Crystals with the half-Heusler structure: calculated lattice parameter a, elastic constant C12 and formation energy

Here we look at 6 crystals with the half-Heusler structure. Their lattice parameter a, elastic constant C12 and formation energy, given in the table, come from calculations with r2SCAN carried out in VASP 6.6.1.

| crystal | a (Å) | C12 (GPa) | formation energy (eV/atom) |
|---|---|---|---|
| LaPtSb | 6.836 | 58.2 | -1.3138 |
| ScAuSn | 6.469 | 75.5 | -0.8644 |
| HfPdSi | 6.030 | 129.2 | -0.7995 |
| TaFeSb | 5.916 | 105.4 | -0.1947 |
| LuNiP | 5.833 | 82.8 | -1.0398 |
| CoPtSi | 5.467 | 139.8 | -0.5076 |

If we order the crystals by elastic constant C12, the lattice parameter a mostly decreases along the list, so a higher elastic constant C12 tends to come with a smaller lattice parameter a. HfPdSi and LuNiP go against this tendency. HfPdSi has the higher elastic constant C12 (129.2 GPa against 82.8 GPa), yet its lattice parameter a is larger: 6.030 Å against 5.833 Å. The elastic constant C12 is highest for CoPtSi, at 139.8 GPa, and lowest for LaPtSb, at 58.2 GPa.